Calculated density and mean nearest-neighbour distance of crystals that contain antimony

The density and mean nearest-neighbour distance of 15 crystals that contain antimony were computed with MACE-MPA-0+D3(BJ) in MACE 0.3.16. The table collects the results. Mean atomic masses are taken from the formulas, not from the calculations.

```
crystal,structure,density (g/cm³),mean nearest-neighbour distance (Å),mean atomic mass (u)
Bi3SbTe6,Cm,7.54,3.071,151.43
BiSb3Te6,Cm,6.91,3.039,133.99
Bi5SbTe4S5,Cm,6.94,2.847,122.49
Sb3AsTe5Se,Cm,6.55,2.815,115.72
GaIn4Sb5,Imm2,5.65,2.757,113.78
K2Hg2SbAs,P-6m2,6.02,3.008,112.68
NaSbTe2,R-3m,5.51,3.088,99.99
AlGaInSb3,Imm2,5.21,2.685,96.13
GaSbI3Cl3,P3,4.07,2.582,84.82
Sb2SeS2,Pnma,5.11,2.570,77.32
AgSbP2Se6,C2,5.05,2.332,76.54
MgSiSb2,Pna2_1,4.11,2.633,73.98
CuSbP2Se6,C2,4.90,2.310,72.11
B6Sb5N,P31m,6.06,1.977,57.31
Al6Sb2As3P,Pmm2,3.80,2.481,55.10
```

NaSbTe2 has the largest mean nearest-neighbour distance, at 3.088 Å, and B6Sb5N the smallest, at 1.977 Å. Crystals with a larger mean nearest-neighbour distance mostly have a higher mean atomic mass as well. The tendency does not hold for NaSbTe2 and Bi5SbTe4S5. Although the mean nearest-neighbour distance of NaSbTe2 is larger (3.088 Å against 2.847 Å), its mean atomic mass is lower (99.99 u against 122.49 u). Bi3SbTe6 and NaSbTe2 are close in mean nearest-neighbour distance (3.071 Å, 3.088 Å) but not in mean atomic mass (151.43 u, 99.99 u).